This table holds calculated band gaps for 11 crystals that contain oxygen. The method is LDA, and the program is GPAW. Before these calculations, the structures had been relaxed with PBEsol. Mean atomic mass is given for reference. It is determined by the formula, not computed.

| crystal | structure | band gap (eV) | mean atomic mass (u) |
|---|---|---|---|
| NaLiO2 | P4/mmm | 0.000 | 15.48 |
| Si2CO6 | C222 | 5.767 | 18.24 |
| Al2O3 | P3_121 | 3.468 | 20.39 |
| TiSiO4 | Pmc2_1 | 3.696 | 23.32 |
| Al3InO6 | Pm | 1.940 | 29.18 |
| MgZnO2 | P4mm | 1.887 | 30.42 |
| ScAlGaInO6 | Cm | 2.462 | 35.25 |
| BaAl2SnO6 | P4/mmm | 0.000 | 40.60 |
| ZrTiSnPbO6 | Pmm2 | 1.474 | 56.10 |
| WO3 | P-42_1m | 0.887 | 57.96 |
| BaSrHfSnO6 | I-4 | 3.992 | 61.81 |

Sorting by mean atomic mass does not bring the band gap into any clear order.